Calculations with PBE in the unnamed plane-wave code give the transverse speed of sound and minimum optical phonon frequency of 9 crystals of space group C2, collected in the table.

| crystal | transverse speed of sound (km/s) | min. optical phonon at Γ (cm⁻¹) |
|---|---|---|
| Ga3In2As5 | 2.503 | 66.72 |
| Hf2GeO6 | 1.637 | 66.88 |
| Zr2GeO6 | 1.926 | 66.99 |
| Ti2GeO6 | 2.402 | 75.43 |
| LuScSi2O7 | 3.765 | 113.39 |
| Si2GeO6 | 3.440 | 114.31 |
| ScInSi2O7 | 3.993 | 124.65 |
| Ga3In2N5 | 3.505 | 134.64 |
| ScGaSi2O7 | 4.240 | 144.87 |

A higher minimum optical phonon frequency mostly goes with a higher transverse speed of sound. Compared with Ga3In2As5, Zr2GeO6 has a higher minimum optical phonon frequency, 66.99 cm⁻¹ against 66.72 cm⁻¹, and nevertheless a lower transverse speed of sound, 1.926 km/s against 2.503 km/s. The 4 crystals that contain silicon have a mean transverse speed of sound of 3.860 km/s, the others one of 2.395 km/s.